## Reading a table of band gap and surface energy for films that contain gallium

We calculated the band gap and surface energy of 10 films that contain gallium with PBEsol, running the calculations in VASP. The table gathers the results.

| crystal | crystal structure | film | band gap (eV) | surface energy (J/m²) |
|---|---|---|---|---|
| Ga3Os(001) | P4_2/mnm | 13.5 Å | 0.000 | 2.10 |
| Al4GaSb2P3(11-20) | R3m | 6.1 Å | 0.000 | 0.71 |
| TaGa3(100) | I4/mmm | 5.7 Å | 0.000 | 1.76 |
| Ga3Co(100) | P4_2/mnm | 15.5 Å | 0.000 | 1.76 |
| Al2Ga(100) | C2/m | 7.0 Å | 0.000 | 0.71 |
| Ga3InAs4(010) | Cm | 10.2 Å | 1.037 | 0.53 |
| Sc2GaN3(110) | I4/mmm | 8.8 Å | 1.043 | 1.12 |
| GaN(110) | zinc blende | 20.7 Å | 1.548 | 1.95 |
| GaBiO3(11-20) | R3c | 11.0 Å | 2.394 | 1.03 |
| SrLaGaO4(100) | I4mm | 9.6 Å | 2.600 | 1.14 |

Start by finding the ends of the range. Ga3Os(001) has the highest surface energy in the table, 2.10 J/m², and Ga3InAs4(010) has the lowest surface energy, 0.53 J/m². If you look for a link between surface energy and band gap here, you will not find a clear one. A close match in surface energy does not mean a close match in band gap. With 1.12 J/m² and 1.14 J/m², Sc2GaN3(110) and SrLaGaO4(100) are nearly equal in surface energy, yet their band gap is 1.043 eV and 2.600 eV.